Table of product of resistivity and mean free path and mean nearest-neighbour distance for crystals that contain platinum

Unnamed-code calculations at the r2SCAN level provide the product of resistivity and mean free path and mean nearest-neighbour distance listed here for 11 crystals that contain platinum.

| crystal | resistivity × mean free path (×10⁻¹⁶ Ω m²) | mean nearest-neighbour distance (Å) |
|---|---|---|
| NiPtGe (P4/nmm) | 28.800 | 2.39 |
| ZrPtRuSi2 (I-4m2) | 13.396 | 2.48 |
| Al3PtRu2 (Cmmm) | 15.420 | 2.57 |
| Cu3Pt (I4/mmm) | 9.564 | 2.59 |
| LaGa3Pt (I4mm) | 14.974 | 2.64 |
| Al2PtMo (P4/mmm) | 13.552 | 2.68 |
| Pt2Sn (I4/mmm) | 9.680 | 2.71 |
| In2Pt (antifluorite) | 9.579 | 2.77 |
| ScPt3 (Cu3Au type) | 10.260 | 2.81 |
| Ag3Pt (Pmmm) | 11.217 | 2.83 |
| Pt3Sn (Cu3Au type) | 31.584 | 2.85 |

Across the table, knowing the product of resistivity and mean free path of a crystal says little about its mean nearest-neighbour distance.